The following defect formation energy and gap between filled and empty levels values were obtained from Quantum ESPRESSO 7.5 calculations with PBEsol. The set comprised 8 aluminium vacancies in crystals that contain nitrogen.

\begin{tabular}{lrrrr}
\hline
crystal & crystal structure & defect & defect formation energy (eV) & gap between filled and empty levels (eV) \\
\hline
AlGaIn2N4 & I-4 & Al vacancy, cell of 31 atoms & 9.484 & 0.11 \\
GaAlN2 & P3m1 & Al vacancy, cell of 35 atoms & 9.373 & 0.22 \\
Al5GaN6 & P3m1 & Al vacancy (site 4 of 5), cell of 47 atoms & 9.312 & 0.17 \\
Al4GaInN6 & Cm & Al vacancy (site 2 of 4), cell of 35 atoms & 9.262 & 0.02 \\
Y2Al3N5 & R-3m & Al vacancy (site 1 of 2), cell of 39 atoms & 8.078 & 0.00 \\
ScAlN2 & R-3m & Al vacancy, cell of 27 atoms & 8.043 & 0.00 \\
Sc3AlN4 & Pmmm & Al vacancy, +0.75\% biaxial strain in the (100) plane, cell of 31 atoms & 7.372 & 0.00 \\
Al5InN6 & P2/m & Al vacancy (site 2 of 3), cell of 23 atoms & 7.126 & 0.00 \\
\hline
\end{tabular}

As a rule, where the gap between filled and empty levels was larger, the defect formation energy was higher too. The trend did not hold for the Al vacancy in GaAlN2 compared with the Al vacancy in AlGaIn2N4. Although the Al vacancy in GaAlN2 had the larger gap between filled and empty levels (0.22 eV versus 0.11 eV), its defect formation energy (9.373 eV) was lower than that of the Al vacancy in AlGaIn2N4 (9.484 eV). The mean gap between filled and empty levels was 0.13 eV among the 4 crystals that contain gallium and 0.00 eV among the rest. The defects were treated as neutral. Energies were referenced to exchange of atoms with the pure elements.